For 11 films with (10-10) faces, I ran PBE calculations in VASP and collected the maximum atomic spin moment, density of states near the Fermi level, work function and surface energy in the table below.

```
crystal,crystal structure,film,max. spin moment of an atom (μB),DOS within 0.2 eV of the Fermi level (states/eV per atom),work function (eV),surface energy (J/m²)
MnPtTe2(10-10),P-3m1,7.4 Å,4.2,0.381,4.7,0.2
Ti2CrN3(10-10),P-3m1,10.4 Å,2.2,0.437,3.7,2.5
CrSe(10-10),NiAs type,13.1 Å,3.7,0.461,4.6,0.5
Mn3CdTe4(10-10),P-3m1,7.3 Å,3.9,0.592,4.7,0.3
FeTe(10-10),NiAs type,3.6 Å,2.5,0.976,4.5,0.5
FeSe(10-10),NiAs type,9.9 Å,2.6,1.101,5.0,0.6
Co(10-10),P6_3/mmc,4.3 Å,1.8,1.135,4.9,2.2
CoAg(10-10),R-3m,6.3 Å,1.9,1.169,4.5,1.0
CoRu(10-10),P-3m1,9.2 Å,1.8,1.209,4.7,2.4
Co2Pd(10-10),P6_3/mmc,10.9 Å,2.0,1.316,4.4,1.8
NiAu(10-10),R-3m,4.1 Å,0.8,1.385,5.1,1.1
```

The maximum atomic spin moment ranges from 0.8 μB for NiAu(10-10) up to 4.2 μB for MnPtTe2(10-10). There is a tendency for the maximum atomic spin moment to be smaller where the density of states near the Fermi level is higher.

An exception to this is Co2Pd(10-10) compared with Co(10-10). Its density of states near the Fermi level is higher (1.316 states/eV per atom against 1.135 states/eV per atom), and still its maximum atomic spin moment (2.0 μB) is larger than that of Co(10-10) (1.8 μB). A further exception is Mn3CdTe4(10-10) compared with Ti2CrN3(10-10). Its density of states near the Fermi level is higher (0.592 states/eV per atom vs. 0.437 states/eV per atom), while its maximum atomic spin moment is larger (3.9 μB vs. 2.2 μB). The mean maximum atomic spin moment is 3.5 μB among the 3 crystals that contain tellurium and 2.1 μB among the others.